**Calculated density, maximum zone-centre phonon frequency without LO shift, volume per atom and formation energy of crystals of three elements**

For 13 crystals of three elements, we calculated the density, maximum zone-centre phonon frequency without LO shift, volume per atom and formation energy with MACE-MPA-0 as implemented in MACE.

\begin{tabular}{lrrrr}
\hline
crystal & density (g/cm³) & max. phonon at Γ, no LO shift (cm⁻¹) & volume per atom (Å³) & formation energy (eV/atom) \\
\hline
MgNb2O6 (P-42\_1m) & 4.66 & 853.38 & 12.1 & -2.782 \\
Lu2Si2O7 (Fd-3m) & 7.91 & 794.18 & 9.9 & -3.312 \\
AlGa5N6 (R3) & 5.52 & 670.68 & 11.5 & -0.691 \\
ZnSnO3 (Cm) & 5.88 & 648.97 & 13.1 & -1.538 \\
MgSeO (R3) & 4.32 & 485.60 & 15.3 & -1.380 \\
W3Mo2Si10 (Fmmm) & 8.38 & 395.44 & 13.5 & -0.422 \\
Co2IrSi6 (Immm) & 6.41 & 382.16 & 13.8 & -0.482 \\
Al3Ni2Rh (C2/m) & 6.59 & 349.80 & 12.7 & -0.785 \\
Si3GeSn2 (I-4m2) & 4.29 & 313.14 & 25.5 & 0.126 \\
TaSbSe5 (I4mm) & 3.50 & 252.81 & 47.3 & 0.015 \\
TaNbTe8 (P422) & 7.25 & 188.76 & 29.7 & -0.350 \\
MnAg2Sn (Heusler) & 8.62 & 131.90 & 18.8 & 0.132 \\
CuAuSn8 (C222) & 7.90 & 130.44 & 25.4 & -0.023 \\
\hline
\end{tabular}

No consistent trend connects the maximum zone-centre phonon frequency without LO shift with the density in this table.